The entries of the following table give the band gap, volume per atom and density of 11 crystals of two elements, as computed with r2SCAN+rVV10 in the unnamed code.

| crystal | band gap (eV) | volume per atom (Å³) | density (g/cm³) |
|---|---|---|---|
| ZrB2 (P6/mmm) | 0.00 | 10.24 | 6.1 |
| CoBr2 (CdI2 type) | 1.46 | 24.31 | 5.0 |
| VSe2 (CdI2 type) | 0.00 | 20.52 | 5.6 |
| SnO (litharge) | 0.00 | 17.14 | 6.5 |
| NaH (P6_3/mmc) | 3.59 | 16.16 | 1.2 |
| GeSe (GeS type) | 1.03 | 23.66 | 5.3 |
| TiO2 (rutile) | 2.22 | 10.34 | 4.3 |
| La2O3 (P-3m1) | 4.19 | 16.24 | 6.7 |
| CuF2 (CdCl2 type) | 0.00 | 11.15 | 5.0 |
| Ga2O3 (P-3m1) | 2.98 | 10.29 | 6.0 |
| MoTe2 (P-6m2) | 1.01 | 26.54 | 7.3 |

For ZrB2 and Ga2O3, the density takes almost the same value (6.1 g/cm³ and 6.0 g/cm³), whereas the band gap clearly does not (0.00 eV and 2.98 eV). Neither a rising nor a falling tendency of the band gap with the density can be made out in these data. Taking the 4 crystals that contain oxygen as one group, their mean band gap comes to 2.35 eV, against 1.01 eV for all other crystals in the table.